### The lattice parameter a, density, band gap and formation energy of crystals of space group P3 that contain arsenic as calculated

Listed here are the lattice parameter a, density, band gap and formation energy of 8 crystals of space group P3 that contain arsenic, each value calculated with PBEsol in VASP 6.6.1.

| crystal | a (Å) | density (g/cm³) | band gap (eV) | formation energy (eV/atom) |
|---|---|---|---|---|
| CaLi2MgAsPO8 | 5.05 | 3.4 | 4.3 | -2.39 |
| Al5GaAsPN4 | 5.88 | 3.7 | 0.5 | -0.78 |
| SrLi2MgAsPO8 | 5.07 | 3.8 | 4.3 | -2.43 |
| BaLi2MgAsPO8 | 5.12 | 4.2 | 4.3 | -2.43 |
| Li2MgPbAsPO8 | 5.08 | 5.1 | 4.2 | -2.11 |
| Al2Ga3InAsN5 | 5.78 | 5.5 | 1.3 | -0.62 |
| Ca3Ag3As2P | 7.05 | 5.7 | 0.0 | -0.80 |
| Hf3Ru3BiAs2 | 6.71 | 13.0 | 0.0 | -0.56 |

The lattice parameter a and the band gap tend to move in opposite directions, with some exceptions. I note BaLi2MgAsPO8 and Li2MgPbAsPO8 as one departure from the rule. The lattice parameter a of BaLi2MgAsPO8 (5.12 Å) is larger than that of Li2MgPbAsPO8 (5.08 Å), and still its band gap, 4.3 eV, is larger than 4.2 eV. Of the crystals listed, Ca3Ag3As2P has the largest lattice parameter a (7.05 Å) and CaLi2MgAsPO8 the smallest lattice parameter a (5.05 Å).